We calculated the minimum optical phonon frequency, formation energy and bulk modulus of 7 crystals that contain nitrogen with PET-OMAD-S+D3(BJ), using UPET. The results are shown in the table below.

```json
[
  {"crystal": "Ga5In3N8", "structure": "P3m1", "min. optical phonon at Γ (cm⁻¹)": 39.6, "formation energy (eV/atom)": -0.384, "bulk modulus (GPa)": 162.34},
  {"crystal": "AlB5P3N3", "structure": "Cm", "min. optical phonon at Γ (cm⁻¹)": 59.0, "formation energy (eV/atom)": -0.384, "bulk modulus (GPa)": 113.38},
  {"crystal": "ZrTiN2Cl2", "structure": "P2/m", "min. optical phonon at Γ (cm⁻¹)": 97.7, "formation energy (eV/atom)": -1.848, "bulk modulus (GPa)": 65.08},
  {"crystal": "Hf3Si3N8", "structure": "C2", "min. optical phonon at Γ (cm⁻¹)": 99.8, "formation energy (eV/atom)": -1.404, "bulk modulus (GPa)": 180.75},
  {"crystal": "Sc2AlGaN4", "structure": "P3m1", "min. optical phonon at Γ (cm⁻¹)": 101.6, "formation energy (eV/atom)": -1.417, "bulk modulus (GPa)": 164.30},
  {"crystal": "AlGaInN3", "structure": "P2_1", "min. optical phonon at Γ (cm⁻¹)": 117.1, "formation energy (eV/atom)": -0.766, "bulk modulus (GPa)": 175.17},
  {"crystal": "YSc2N3", "structure": "P-3m1", "min. optical phonon at Γ (cm⁻¹)": 159.7, "formation energy (eV/atom)": -2.116, "bulk modulus (GPa)": 197.91}
]
```

As a rule, crystals with a higher bulk modulus also have a higher minimum optical phonon frequency, though the rule does not hold in every case. One exception is given by Ga5In3N8 and ZrTiN2Cl2, with values of bulk modulus of 162.34 GPa and 65.08 GPa and values of minimum optical phonon frequency of 39.6 cm⁻¹ and 97.7 cm⁻¹. Here the crystal with the higher bulk modulus, Ga5In3N8, has the lower minimum optical phonon frequency. Among these crystals, the minimum optical phonon frequency is highest for YSc2N3, where it reaches 159.7 cm⁻¹. It is lowest for Ga5In3N8, at 39.6 cm⁻¹.